The minimum optical phonon frequency, formation energy and mean nearest-neighbour distance shown here were calculated for 15 crystals that contain oxygen with MACE at the MACE-MPA-0 level.

| crystal | structure | min. optical phonon at Γ (cm⁻¹) | formation energy (eV/atom) | mean nearest-neighbour distance (Å) |
|---|---|---|---|---|
| Lu3GeN3O2 | Fmm2 | -71.41 | -1.92 | 2.0077 |
| ZrHf2NbO8 | P-4m2 | -36.23 | -3.34 | 2.0594 |
| Y2Ta2O9 | C2/m | -432.77 | -2.98 | 1.9934 |
| SrCa3Nb2O9 | P-3m1 | -232.47 | -2.88 | 2.1141 |
| LuGaO3 | R3m | -98.70 | -2.53 | 2.0962 |
| HfNb3O8 | R-3m | 69.02 | -2.74 | 2.1711 |
| MgTiO3 | R3m | -80.05 | -2.79 | 1.8804 |
| ScInO3 | cubic perovskite | -228.35 | -2.00 | 2.2165 |
| SrCaPt2O6 | P-6m2 | -178.42 | -1.51 | 2.1792 |
| SrZr2PbO6 | I-42m | -91.69 | -2.99 | 2.2266 |
| TaSbO5 | I4mm | -151.06 | -2.08 | 1.9135 |
| TlCuC2O6 | R-3 | 95.99 | -1.19 | 1.5005 |
| Pr2MgSnO6 | P4/mmm | -134.09 | -2.70 | 2.1311 |
| Ba2LaSbO6 | C2/m | 18.00 | -2.78 | 2.2143 |
| Mg3Sn2As2O2 | I4/mmm | -182.41 | -0.95 | 2.4661 |

TlCuC2O6 has the highest minimum optical phonon frequency in the table (95.99 cm⁻¹), and Y2Ta2O9 has the lowest minimum optical phonon frequency (-432.77 cm⁻¹). Across these crystals, the mean nearest-neighbour distance varies without a clear dependence on the minimum optical phonon frequency. Where the table shows a negative phonon frequency, the mode is imaginary and the structure is not stable in this form.